This page gives calculated work function, surface energy and density of states near the Fermi level for 9 films that contain nitrogen. The calculations were done in SIESTA at the PBE level.

| crystal | crystal structure | film | work function (eV) | surface energy (J/m²) | DOS within 0.2 eV of the Fermi level (states/eV per atom) |
|---|---|---|---|---|---|
| Hf3CN2(001) | I4/mmm | 6.9 Å | 2.15 | 1.3 | 0.2 |
| Zr2HfN3(001) | I4/mmm | 13.8 Å | 1.93 | 1.6 | 0.3 |
| TiN(001) | rock salt | 12.7 Å | 2.81 | 1.3 | 0.4 |
| Sc2VN3(10-10) | P-3m1 | 8.0 Å | 2.58 | 2.4 | 0.4 |
| HfMoCN(11-20) | P3m1 | 6.0 Å | 3.54 | 2.6 | 0.6 |
| TiTaN2(10-10) | P-3m1 | 12.7 Å | 3.70 | 2.0 | 0.6 |
| ZrHf3N4(100) | Imm2 | 4.7 Å | 3.20 | 2.6 | 0.6 |
| Ti2N(100) | rutile | 19.8 Å | 2.44 | 3.0 | 0.7 |
| TaWN2(100) | Imm2 | 4.4 Å | 3.67 | 2.8 | 0.8 |

On the whole, the surface energy and the density of states near the Fermi level go up together: a higher surface energy tends to come with a higher density of states near the Fermi level. Zr2HfN3(001) and TiN(001) do not follow this. The surface energy of Zr2HfN3(001) is higher (1.6 J/m² versus 1.3 J/m²), but its density of states near the Fermi level of 0.3 states/eV per atom is lower than the 0.4 states/eV per atom of TiN(001).